The shear modulus, elastic constant C13 and elastic constant C44 of selected crystals of three elements, as calculated

Each row of the table corresponds to one of 14 crystals of three elements and gives its shear modulus, elastic constant C13 and elastic constant C44. The values were calculated with MACE-MPA-0 using MACE.

| crystal | structure | shear modulus (GPa) | C13 (GPa) | C44 (GPa) |
|---|---|---|---|---|
| ZrWS4 | I-4 | 4 | 18.31 | 2.9 |
| In2CdTe4 | I-4 | 13 | 20.89 | 18.6 |
| Cd3BiO8 | R-3m | 14 | 20.03 | 17.7 |
| MgZn4S5 | I-4m2 | 28 | 57.35 | 39.2 |
| La5ScO9 | R3 | 29 | 49.58 | 48.9 |
| Ge4SeS7 | R3m | 31 | 33.78 | 27.1 |
| Ge7Se5S2 | R-3m | 33 | 51.49 | 53.2 |
| Nb2CuRu | P4/mmm | 49 | 119.04 | 60.0 |
| MnCdO2 | R-3m | 50 | 99.65 | 42.1 |
| CoNi3Cu4 | R3m | 72 | 85.50 | 57.7 |
| Mg4MnO5 | R-3m | 92 | 65.79 | 79.2 |
| Co3Ru2W | P3m1 | 98 | 152.42 | 83.0 |
| TaMo7N8 | P3m1 | 165 | 291.03 | 169.7 |
| WMo2N3 | P-3m1 | 216 | 241.02 | 204.5 |

The elastic constants C44 and shear moduli in the table broadly rise together, so that a crystal with a higher elastic constant C44 usually also has a higher shear modulus. Set against MnCdO2, Ge7Se5S2 breaks the pattern: with 53.2 GPa its elastic constant C44 is higher than the 42.1 GPa of MnCdO2, but with 33 GPa its shear modulus is lower than the 50 GPa of MnCdO2.